### Crystals that contain ruthenium: volume per atom, density and formation energy

We report the volume per atom, density and formation energy of 13 crystals that contain ruthenium. The values were obtained from r2SCAN calculations in the unnamed plane-wave code.

| crystal | volume per atom (Å³) | density (g/cm³) | formation energy (eV/atom) |
|---|---|---|---|
| HfRuWC (P-6m2) | 13.8 | 14.32 | −0.308 |
| Lu3Ru2 (P6_3/m) | 22.0 | 10.98 | −0.334 |
| IrRu7Si6Ge2 (Pm) | 13.8 | 9.14 | −0.510 |
| Al2CuRu3 (P-3m1) | 13.1 | 8.92 | −0.314 |
| In2Ru (P4/mmm) | 21.1 | 8.69 | −0.167 |
| GaRu3Ge2 (P6/mmm) | 16.5 | 8.67 | 0.021 |
| ScCd2Ru (Heusler) | 18.2 | 8.46 | −0.021 |
| TiAl5Ru6 (Cmmm) | 13.5 | 8.11 | −0.768 |
| Zr2RuN3 (P-3m1) | 11.1 | 8.09 | −1.211 |
| RuSiGe (P4/nmm) | 15.1 | 7.38 | −0.273 |
| Sr3Zr2RuO9 (P4/mmm) | 13.6 | 5.62 | −3.027 |
| MgRuO3 (R3c) | 10.3 | 5.58 | −1.841 |
| CoRuSi4 (Pmmn) | 13.6 | 5.54 | −0.369 |

GaRu3Ge2 shows the highest formation energy, 0.021 eV/atom. At the other end, Sr3Zr2RuO9 has the lowest formation energy, −3.027 eV/atom. The formation energy mostly increases with the volume per atom, so a larger volume per atom usually means a higher formation energy. The tendency does not hold for Lu3Ru2 and GaRu3Ge2. Although Lu3Ru2 has a larger volume per atom, 22.0 Å³ compared with 16.5 Å³, its formation energy of −0.334 eV/atom is lower than the 0.021 eV/atom of GaRu3Ge2.